## Films with (11-20) faces compared by electron affinity, ionisation energy, band gap and surface energy

The table lists the electron affinity, ionisation energy, band gap and surface energy of 16 films with (11-20) faces, all calculated with PBE in CP2K.

| crystal | crystal structure | film | electron affinity (eV) | ionisation energy (eV) | band gap (eV) | surface energy (J/m²) |
|---|---|---|---|---|---|---|
| CdSiN2(11-20) | R3m | 7.9 Å | 4.631 | 5.13 | 0.50 | 0.286 |
| CdS(11-20) | NiAs type | 3.8 Å | 4.495 | 6.39 | 1.90 | 0.137 |
| Al4AsP3(11-20) | R3m | 7.9 Å | 4.439 | 5.81 | 1.37 | 0.855 |
| InBP2(11-20) | R3m | 3.7 Å | 4.267 | 5.46 | 1.19 | 0.091 |
| Cd2AsCl(11-20) | P3m1 | 6.7 Å | 4.221 | 5.26 | 1.04 | 0.148 |
| AlInTeC(11-20) | R3m | 7.2 Å | 4.178 | 4.84 | 0.67 | 0.217 |
| Cd5SeS4(11-20) | R3m | 6.3 Å | 4.050 | 5.79 | 1.74 | 0.368 |
| SnPb4Te4Se(11-20) | R3m | 6.9 Å | 4.019 | 4.53 | 0.51 | 0.365 |
| LaTiTaO6(11-20) | P312 | 10.5 Å | 3.893 | 6.75 | 2.85 | 0.888 |
| GaInSb2(11-20) | P3m1 | 4.5 Å | 3.689 | 5.03 | 1.34 | 0.272 |
| In2AsP(11-20) | R3m | 4.3 Å | 3.483 | 5.22 | 1.74 | 0.403 |
| YInN2(11-20) | R-3m | 3.4 Å | 3.455 | 3.87 | 0.41 | 1.407 |
| SrCuP(11-20) | P6_3/mmc | 6.2 Å | 3.398 | 3.77 | 0.37 | 0.939 |
| Pb5TeS4(11-20) | R-3m | 8.6 Å | 3.364 | 4.63 | 1.26 | 0.248 |
| HfSiC2(11-20) | R3m | 8.3 Å | 2.925 | 3.64 | 0.71 | 1.596 |
| KYS2(11-20) | R-3m | 8.1 Å | 2.206 | 4.72 | 2.52 | 0.639 |

On the whole, the ionisation energy is higher where the electron affinity is larger, although the rule is not strict. CdSiN2(11-20) and LaTiTaO6(11-20) provide a counterexample. The electron affinity of CdSiN2(11-20) is larger (4.631 eV against 3.893 eV), but the ionisation energy of CdSiN2(11-20) is lower (5.13 eV against 6.75 eV). The 4 crystals that contain cadmium have a mean electron affinity of 4.349 eV, against 3.610 eV for the others.